All values in the table were calculated with HSE06@PBE in GPAW 26.7.0 and give the ionisation energy and band gap of 13 single layers. Before the calculations, each structure was relaxed with r2SCAN+rVV10.

| crystal | ionisation energy (eV) | band gap (eV) |
|---|---|---|
| BN | 6.623 | 5.6 |
| MgH2O2 | 5.920 | 5.0 |
| CdH2O2 | 5.719 | 3.9 |
| GeO | 6.346 | 3.3 |
| MgSnP2S6 | 6.075 | 2.6 |
| WS2 | 5.891 | 2.4 |
| W2Te3S | 4.836 | 1.5 |
| WTe2 | 4.756 | 1.5 |
| GeSnSeS | 5.000 | 1.4 |
| GeSnBi4Te8 | 5.078 | 1.0 |
| Ge2Sb2Se5 | 5.393 | 0.9 |
| ZrI2 | 4.190 | 0.9 |
| GeSnSb4Te8 | 4.820 | 0.8 |

As a tendency, a larger band gap is found together with a higher ionisation energy. One exception is Ge2Sb2Se5, whose ionisation energy (5.393 eV) is higher than that of WTe2 (4.756 eV) while its band gap (0.9 eV) is smaller than that of WTe2 (1.5 eV). In the table, the largest band gap belongs to BN (5.6 eV) and the smallest band gap to GeSnSb4Te8 (0.8 eV).